UPET calculations with PET-OMAD-S gave the density, formation energy, minimum optical phonon frequency and maximum zone-centre phonon frequency without LO shift of the 19 crystals of space group Cm that contain sulfur set out in the table.

```
crystal      density (g/cm³)  formation energy (eV/atom)  min. optical phonon at Γ (cm⁻¹)  max. phonon at Γ, no LO shift (cm⁻¹)
Zn5SeS4                4.478                       -0.79                            64.69                                329.43
Au2HgSnSe3S            7.984                       -0.10                            28.00                                305.44
Mg2Zn2Te3S             4.431                       -0.70                            39.20                                340.07
Al4Te2SeS              4.111                       -0.33                          -119.22                                433.18
GeSnSb4S8              4.556                       -0.24                          -130.55                                296.07
Pb6Se5S                6.737                       -0.41                            16.36                                178.03
ZnHg3S4                6.990                       -0.33                            21.47                                302.28
Na2HgSnSe3S            4.929                       -0.60                            44.66                                306.65
GaInS3                 4.432                       -0.57                            39.58                                370.94
Li2HgSnSe3S            5.048                       -0.69                            39.17                                385.30
Mg4TeSe2S              3.217                       -1.15                            42.29                                323.76
Na2ZnSnSe3S            4.166                       -0.72                            65.91                                300.96
Pb7Te3Se3S             8.253                       -0.45                           -57.53                                161.47
Zn2Cd3Se3S2            5.258                       -0.64                            39.26                                309.94
Ga4Te2SeS              5.589                       -0.31                           -46.37                                322.10
Mg6TeSe2S3             2.886                       -1.24                            40.18                                349.95
ZnCd6S7                4.793                       -0.65                            40.55                                305.85
MgHg3Se2S2             6.699                       -0.45                            19.06                                333.54
Hg4TeSe2S              7.949                       -0.17                            11.49                                244.88
```

Of the crystals listed, Na2ZnSnSe3S has the highest minimum optical phonon frequency, at 65.91 cm⁻¹, whilst GeSnSb4S8 has the lowest, at -130.55 cm⁻¹. Minimum optical phonon frequency and formation energy broadly run against each other here: a higher minimum optical phonon frequency usually comes with a lower formation energy. Compare Au2HgSnSe3S and Pb7Te3Se3S. Although Au2HgSnSe3S has the higher minimum optical phonon frequency (28.00 cm⁻¹, with -57.53 cm⁻¹ for Pb7Te3Se3S), its formation energy is higher, at -0.10 eV/atom against -0.45 eV/atom. Splitting the table, the 6 crystals that contain zinc average 45.18 cm⁻¹ in minimum optical phonon frequency, and the rest average -5.61 cm⁻¹.

A minus sign on a phonon frequency in this table marks it as imaginary, and a structure with such a frequency is not stable in this form. Whether every crystal here can actually be made is not something these calculations tell us. Some are known only on paper.